For each of 18 point defects in crystals that contain cobalt, we calculated the maximum atomic spin moment and density of states near the Fermi level with PBE, using VASP, and the results are collected in the table below.

| crystal | crystal structure | defect | max. spin moment of an atom (μB) | DOS within 0.4 eV of the Fermi level (states/eV per atom) |
|---|---|---|---|---|
| NbCo2 | cubic Laves | Nb-on-Co antisite, cell of 24 atoms | 0.0 | 1.45 |
| CoPtSiGe | Pm | Co interstitial, cell of 33 atoms | 0.2 | 0.44 |
| Co2Si | Pnma | Al-doped, cell of 24 atoms | 0.6 | 1.00 |
| CaCo2As2 | I4/mmm | Ca vacancy, cell of 24 atoms | 0.6 | 0.67 |
| Al6CoIr5 | Cmmm | Al-on-Ir antisite (site 3 of 3), cell of 36 atoms | 0.7 | 0.30 |
| ScCo2 | cubic Laves | 25% Zr | 1.0 | 1.22 |
| InCoO3 | P6_3/mmc | Zn-doped, cell of 30 atoms | 1.4 | 0.56 |
| Co3S4 | Fd-3m | S vacancy, cell of 27 atoms | 1.5 | 0.71 |
| Co2PBr | P-6m2 | 25% Fe | 1.8 | 0.84 |
| Co3Ni2Pt2 | I4/mmm | 25% Ag | 1.8 | 1.30 |
| Co5Pd2 | R-3m | 5% Ni | 1.8 | 1.10 |
| Co2Ag | CdI2 type | 25% Au | 1.8 | 0.97 |
| CoNiPt | P3m1 | Cu-doped, cell of 27 atoms | 1.9 | 1.24 |
| CoRh | WC type | N interstitial, cell of 37 atoms | 1.9 | 1.18 |
| CoCuPt2 | Pmmm | 25% Pd | 2.0 | 0.98 |
| LuMnCoSi2 | I-4m2 | Co-on-Lu antisite, cell of 25 atoms | 2.2 | 0.78 |
| MnCo2Ni | Pmm2 | Co vacancy (next to 6 Co, 4 Mn and 2 Ni), cell of 31 atoms | 2.6 | 1.43 |
| Fe3Co5Pt2 | P4/mmm | 8.33% Ga | 2.8 | 0.87 |

The maximum atomic spin moment is largest for Fe3Co5Pt2 with 8.33% Ga (2.8 μB) and smallest for the Nb-on-Co antisite in NbCo2 (0.0 μB). The density of states near the Fermi level and the maximum atomic spin moment seem to vary independently in this set of crystals, with no clear pattern linking them.

Taking the mean maximum atomic spin moment of the 3 crystals that contain nickel gives 2.1 μB, and the same mean for all the others gives 1.4 μB. The Nb-on-Co antisite in NbCo2 and the Co vacancy in MnCo2Ni have nearly the same density of states near the Fermi level, 1.45 states/eV per atom and 1.43 states/eV per atom, but clearly different values of maximum atomic spin moment: 0.0 μB and 2.6 μB.